For 12 point defects in crystals that contain zinc, the maximum atomic spin moment and defect formation energy were calculated with PBE, using GPAW. The results are given in the table below.

```
crystal    crystal structure                                                                        defect  max. spin moment of an atom (μB)  defect formation energy (eV)
MnZn4Te5                  Cm                                              O interstitial, cell of 31 atoms                             4.163                          -0.4
ZnH2O2                     –                                            H vacancy, sheet, cell of 34 atoms                             0.396                           2.7
ZnCdGe2O6                 R3                                    Ge vacancy (site 1 of 2), cell of 39 atoms                             0.322                           9.6
Zn2SeS                   R3m                                            Zn-on-S antisite, cell of 28 atoms                             0.239                           4.5
MgZnO2                Pmn2_1         Mg vacancy, +0.8% biaxial strain in the (001) plane, cell of 31 atoms                             0.216                           8.1
MgZn4O5                   Cm                                    Zn vacancy (site 4 of 4), cell of 29 atoms                             0.181                           5.5
ZnTe                   I-4m2  Zn-on-Te antisite, +1.2% biaxial strain in the (001) plane, cell of 32 atoms                             0.180                           4.5
ZnCd3O4                P-43m                                                  Cd vacancy, cell of 31 atoms                             0.170                           4.6
MgZnSeS                 P3m1                                              H interstitial, cell of 37 atoms                             0.167                           1.8
ZnAl2Se4                 I-4                                                  Zn vacancy, cell of 34 atoms                             0.158                           3.3
ZnIn2S4               spinel                                           Zn-on-In antisite, cell of 28 atoms                             0.067                           1.3
ZnCdSeS                 P3m1                           Cd vacancy (next to 3 S and 1 Se), cell of 31 atoms                             0.015                           3.5
```

There is no clear connection between the maximum atomic spin moment and the defect formation energy of these crystals.

The defects are neutral, and their energies are given for atoms exchanged with the pure elements.